Calculated defect formation energy, maximum shift of a host atom and outward shift of the neighbours for point defects in crystals that contain aluminium

Here we have 12 point defects in crystals that contain aluminium, and for each one the defect formation energy, maximum shift of a host atom and outward shift of the neighbours were calculated with MACE-MPA-0, using MACE 0.3.16.

```
crystal	crystal structure	defect	defect formation energy (eV)	max. shift of a host atom (Å)	mean outward shift of neighbours (Å)
CdAl2O4	spinel	Al-on-Cd antisite, cell of 28 atoms	-3.126	0.270	-0.3
AlIn3PN3	P3m1	P vacancy, cell of 31 atoms	-0.186	0.300	-0.1
Al2CuS4	–	Cu vacancy, sheet, cell of 27 atoms	0.194	2.611	0.8
Al2SbAs	P-4m2	Sb-on-As antisite, cell of 32 atoms	0.596	0.157	0.2
Al4CoRu	R-3m	Al vacancy (10-fold site), cell of 23 atoms	2.091	1.139	-0.1
AlGa3As2P2	R3m	P vacancy (site 2 of 2), cell of 31 atoms	2.827	0.539	-0.3
AlGa5N6	P3m1	N vacancy (site 4 of 6), cell of 47 atoms	3.466	0.077	-0.1
TiNbAl2Ru4	P4/mmm	Al vacancy (site 1 of 2), cell of 31 atoms	4.369	0.040	0.0
AlGaS3	C2/m	S-on-Al antisite, cell of 30 atoms	4.658	0.280	0.1
ScAlN2	R3m	Al vacancy, cell of 27 atoms	7.165	0.598	0.5
Ba2TaAlO6	P4/mmm	Al vacancy, cell of 39 atoms	8.496	0.258	0.2
ScAl2InO6	R3	Al vacancy (site 1 of 2), cell of 39 atoms	11.115	0.302	0.2
```

Sorting by outward shift of the neighbours leaves the maximum shifts of a host atom scattered, so for this set there is no clear link between them. The Cu vacancy in Al2CuS4 comes out with the largest maximum shift of a host atom in the table, 2.611 Å, while the Al vacancy in TiNbAl2Ru4 has the smallest, 0.040 Å. These are neutral defects, and each energy is for atoms exchanged with the pure elements.